Below are calculated values of maximum atomic spin moment and mean nearest-neighbour distance for 15 single layers that contain chlorine. The calculations used PBE in SIESTA.

<table>
<tr><th>crystal</th><th>max. spin moment of an atom (μB)</th><th>mean nearest-neighbour distance (Å)</th></tr>
<tr><td>VCrCl6</td><td>3.014</td><td>2.3667</td></tr>
<tr><td>CoPd5Cl2</td><td>2.326</td><td>2.6288</td></tr>
<tr><td>CoBrCl</td><td>2.517</td><td>2.4956</td></tr>
<tr><td>CoCl2</td><td>2.532</td><td>2.4378</td></tr>
<tr><td>NiBrCl</td><td>1.423</td><td>2.4638</td></tr>
<tr><td>FeClO</td><td>3.921</td><td>2.1221</td></tr>
<tr><td>MnCdCl4</td><td>4.558</td><td>2.5825</td></tr>
<tr><td>NiCl2</td><td>1.460</td><td>2.4154</td></tr>
<tr><td>MgMnCl4</td><td>4.633</td><td>2.5472</td></tr>
<tr><td>FeCl2</td><td>3.541</td><td>2.4786</td></tr>
<tr><td>FeCuCl4</td><td>3.800</td><td>2.4315</td></tr>
<tr><td>CrClO</td><td>2.832</td><td>2.1032</td></tr>
<tr><td>MnZnPCl</td><td>4.467</td><td>2.3914</td></tr>
<tr><td>VCl3</td><td>2.040</td><td>2.3897</td></tr>
<tr><td>FeBrCl</td><td>3.590</td><td>2.5305</td></tr>
</table>

These data show no clear trend of maximum atomic spin moment with mean nearest-neighbour distance. MnZnPCl and VCl3 are close in mean nearest-neighbour distance: 2.3914 Å and 2.3897 Å. In maximum atomic spin moment they are far apart: 4.467 μB and 2.040 μB.